## A survey of crystals of space group P-4m2 that contain aluminium by calculated mean nearest-neighbour distance and formation energy

Calculations with PBE in VASP 6.6.1 supply the mean nearest-neighbour distance and formation energy of the 8 crystals of space group P-4m2 that contain aluminium gathered in the following table. As for the mean atomic mass, it follows from the formula and involves no calculation.

```
crystal      mean atomic mass (u)  mean nearest-neighbour distance (Å)  formation energy (eV/atom)
LuMgAlC2                    50.06                                2.237                       0.024
LaY3Al8                     51.79                                2.942                      -0.517
AlIn5P6                     65.58                                2.534                      -0.290
AlGaIn2Sb4                 101.67                                2.753                      -0.129
Al2GaBiSb4                 102.46                                2.751                      -0.019
ZrHfAlAsTe2                104.47                                2.861                      -0.767
AlIn2AuSb4                 117.58                                2.749                      -0.036
Hf3Al2Pb3C2                123.51                                2.487                       0.302
```

- Of the crystals listed, LaY3Al8 has the largest mean nearest-neighbour distance, 2.942 Å, and LuMgAlC2 the smallest, 2.237 Å.
- Broadly, the formation energy and the mean nearest-neighbour distance move in opposite directions, with some exceptions.
- Against this tendency, Al2GaBiSb4 has a higher formation energy than AlIn5P6 (-0.019 eV/atom against -0.290 eV/atom) but a larger mean nearest-neighbour distance (2.751 Å against 2.534 Å).